**Table of crystals that contain selenium with mean nearest-neighbour distance and band gap**

The following table holds calculated mean nearest-neighbour distance and band gap for 11 crystals that contain selenium. VASP was used with revTPSS for all of them.

```
crystal	mean nearest-neighbour distance (Å)	band gap (eV)
GeSnSeS (P3m1)	2.6504	0.0
WSe3 (P-1)	2.3951	0.0
LiTiSe2 (P-3m1)	2.6096	0.0
ZnPbTeSe (P3m1)	2.6723	0.6
MgCdSeS (P3m1)	2.5139	1.9
CdSe (zinc blende)	2.6645	0.7
MgSe (NiAs type)	2.7435	2.7
BeSe (wurtzite)	2.2354	3.3
PdTeSe (Pca2_1)	2.6161	0.0
Ba2SeS (P4/mmm)	3.2642	2.1
Cd3Te2Se (P-3m1)	2.9389	0.0
```

3 crystals in the table contain tellurium. Their mean band gap is 0.2 eV. The mean for the others is 1.3 eV. The band gap does not tell us much about the mean nearest-neighbour distance here.